Here we have 16 cadmium-doped crystals. Their substitution energy, distance to the site's neighbours and change in volume per atom were computed with PBE, using the unnamed code.

```
crystal      crystal structure                                                               defect  substitution energy (eV)  mean distance to neighbours (Å)  change in volume (%)
Sc3In2N5                  C2/m                                           Cd-doped, cell of 30 atoms                       1.5                            2.395                  0.33
Al10WMo                   P312                                           Cd-doped, cell of 48 atoms                       1.3                            2.843                  0.88
In3SbAs2                    Pm                                           Cd-doped, cell of 24 atoms                       0.5                            2.708                 −0.43
AlGa2In2Sb5                R3m                                           Cd-doped, cell of 40 atoms                       0.5                            2.812                  0.62
Al4Cu3                    C2/m                                           Cd-doped, cell of 35 atoms                       0.7                            2.802                  1.11
InCuSe2                  I-42d                                           Cd-doped, cell of 32 atoms                       0.2                            2.670                 −0.33
Ga4In2Sb5P                  Pm                                           Cd-doped, cell of 24 atoms                       0.3                            2.772                 −0.67
NaSrIn3P4                P-43m                                           Cd-doped, cell of 36 atoms                       0.6                            2.563                  1.25
AlAgSe2             I2_12_12_1  Cd-doped, −1.5% biaxial strain in the (100) plane, cell of 32 atoms                       0.6                            2.737                  1.33
Y3In2N5                   R-3m                                           Cd-doped, cell of 30 atoms                       1.5                            2.478                  0.51
Cu8Ag3AuSn4                 Cm                                           Cd-doped, cell of 32 atoms                       0.3                            2.928                  0.98
GaIn3N4                     Cm  Cd-doped, +1.2% biaxial strain in the (001) plane, cell of 32 atoms                       2.7                            2.255                  1.06
Sn4As3                    R-3m                                           Cd-doped, cell of 28 atoms                       0.2                            2.824                 −1.03
LiAgCl2                   C2/m                                           Cd-doped, cell of 32 atoms                       3.1                            2.918                  4.55
Tl6BiSb5                 P-4m2                                           Cd-doped, cell of 24 atoms                      −0.1                            2.856                 −1.25
InSb                      Cmcm                                           Cd-doped, cell of 24 atoms                       0.1                            3.158                 −0.28
```

If you compare crystals two at a time, the one with the larger change in volume per atom mostly also has the higher substitution energy. Look at Cd-doped NaSrIn3P4 and Cd-doped Sc3In2N5 to see that the rule is not strict: Cd-doped NaSrIn3P4 has a larger change in volume per atom (1.25 % against 0.33 %), but a lower substitution energy (0.6 eV against 1.5 eV). Among the crystals that contain nitrogen, 3 in number, the mean substitution energy is 1.9 eV. For the other crystals it is 0.6 eV. The defects are neutral, and their energies are for atoms exchanged with the pure elements.